This memo reports maximum shift of a host atom and gap between filled and empty levels for 13 point defects in crystals that contain sulfur. All values come from PBE+D3(BJ) calculations in GPAW 26.7.0.

| crystal | crystal structure | defect | max. shift of a host atom (Å) | gap between filled and empty levels (eV) |
|---|---|---|---|---|
| Ga3InSe2S2 | P3m1 | Se vacancy (site 1 of 2), cell of 31 atoms | 0.21 | 0.31 |
| WMoS4 | P-6m2 | Mo-on-W antisite, cell of 24 atoms | 0.01 | 0.78 |
| SnSeS | P3m1 | O interstitial, cell of 25 atoms | 0.59 | 0.40 |
| Ga3InTe2S2 | P3m1 | H interstitial, cell of 33 atoms | 0.80 | 0.00 |
| Mo2TeSeS2 | P3m1 | Te-on-Mo antisite (next to 6 S), cell of 24 atoms | 0.14 | 0.00 |
| MoSeS | P-6m2 | S-on-Se antisite, cell of 24 atoms | 0.02 | 0.65 |
| ZrSnSe2S2 | Pm | Sn-on-Se antisite (next to 2 Sn and 1 Zr), cell of 24 atoms | 0.42 | 0.00 |
| HfS2 | CdI2 type | Li interstitial, −1% biaxial strain in the (0001) plane, cell of 28 atoms | 0.20 | 0.00 |
| WMoTeS3 | P3m1 | Te-on-S antisite (site 1 of 3), cell of 24 atoms | 0.07 | 0.43 |
| WMo3Se5S3 | P3m1 | S vacancy (site 1 of 3), cell of 35 atoms | 0.09 | 0.10 |
| ZrHfS4 | P-3m1 | Hf interstitial, cell of 37 atoms | 0.12 | 0.00 |
| W2SeS3 | P3m1 | Se-on-W antisite (next to 3 S and 3 Se), cell of 24 atoms | 0.16 | 0.00 |
| GaIn3Se3S | P3m1 | S-on-Se antisite (site 3 of 3), cell of 32 atoms | 0.03 | 0.49 |

The gap between filled and empty levels and the maximum shift of a host atom mostly move in opposite directions across the table. One exception is the O interstitial in SnSeS compared with the Hf interstitial in ZrHfS4. Its gap between filled and empty levels is larger (0.40 eV against 0.00 eV), while its maximum shift of a host atom is larger (0.59 Å against 0.12 Å). The H interstitial in Ga3InTe2S2 has the largest maximum shift of a host atom in the table, at 0.80 Å, and the Mo-on-W antisite in WMoS4 the smallest, at 0.01 Å.